Calculations with r2SCAN in the unnamed plane-wave code gave the mean nearest-neighbour distance and density of states near the Fermi level of 8 crystals that contain nitrogen, which are listed in the table. Mean atomic masses were taken from the formulas, not from the calculations.

| crystal | mean nearest-neighbour distance (Å) | mean atomic mass (u) | DOS within 0.2 eV of the Fermi level (states/eV per atom) |
|---|---|---|---|
| VMoN2 (P-3m1) | 2.088 | 43.7 | 0.476 |
| Ga4AsN3 (P3m1) | 2.007 | 49.5 | 0.094 |
| Sc3AgN (Pm-3m) | 2.393 | 51.3 | 1.348 |
| Zr2MoN (P6_3/mmc) | 2.446 | 73.1 | 0.964 |
| Ta2Nb2CN3 (P3m1) | 2.227 | 75.2 | 0.488 |
| MgHf3N4 (Pm-3m) | 2.243 | 77.0 | 0.143 |
| GaInSbN (Pmc2_1) | 2.206 | 80.1 | 0.096 |
| CrW3C2N2 (Fmm2) | 2.139 | 81.9 | 0.374 |

In most pairs of crystals, the one with the higher density of states near the Fermi level also had the larger mean nearest-neighbour distance. An example that did not follow was VMoN2 against MgHf3N4. The density of states near the Fermi level was 0.476 states/eV per atom for VMoN2 and 0.143 states/eV per atom for MgHf3N4, yet the mean nearest-neighbour distance of VMoN2 (2.088 Å) was smaller than that of MgHf3N4 (2.243 Å). At the two ends of the range of mean nearest-neighbour distance stood Zr2MoN with 2.446 Å and Ga4AsN3 with 2.007 Å.